Point defects in crystals that contain oxygen: calculated maximum atomic spin moment and gap between filled and empty levels

The following table gives the maximum atomic spin moment and gap between filled and empty levels of 13 point defects in crystals that contain oxygen, as calculated with HSE06 in VASP 6.6.1. The calculations used structures that had previously been relaxed with PBEsol.

| crystal | crystal structure | defect | max. spin moment of an atom (μB) | gap between filled and empty levels (eV) |
|---|---|---|---|---|
| Si3GeO8 | C2/m | 12.5% N | 0.6 | 2.51 |
| BaZrO3 | cubic perovskite | 8.33% P | 0.3 | 0.64 |
| ZrTiPb2O6 | P4mm | middle pair of Cl dopants, cell of 30 atoms | 0.8 | 0.66 |
| SiCO4 | P2_1 | Ga-doped, cell of 24 atoms | 0.5 | 0.60 |
| BaSnO3 | cubic perovskite | 25% V | 1.0 | 1.35 |
| AlGaIn2O6 | P-6m2 | Cd-doped, cell of 40 atoms | 0.2 | 0.40 |
| BaO2 | I4/mmm | 10% F | 0.7 | 1.70 |
| ScAl2InO6 | P-3m1 | Zn-doped, cell of 30 atoms | 0.3 | 0.46 |
| AlInO2 | P6_3/mmc | Pt-doped, cell of 32 atoms | 0.1 | 0.00 |
| SrTiO3 | cubic perovskite | Gd-doped, cell of 40 atoms | 6.8 | 0.00 |
| ZrHfSi2O8 | I-4 | Si vacancy (site 2 of 2), cell of 23 atoms | 0.7 | 2.62 |
| CdO | rock salt | 25% Cr | 3.8 | 0.00 |
| LaYO3 | P3m1 | Cd-doped, cell of 30 atoms | 0.1 | 0.09 |

Ordering the crystals by gap between filled and empty levels did not bring their maximum atomic spin moment into any evident pattern.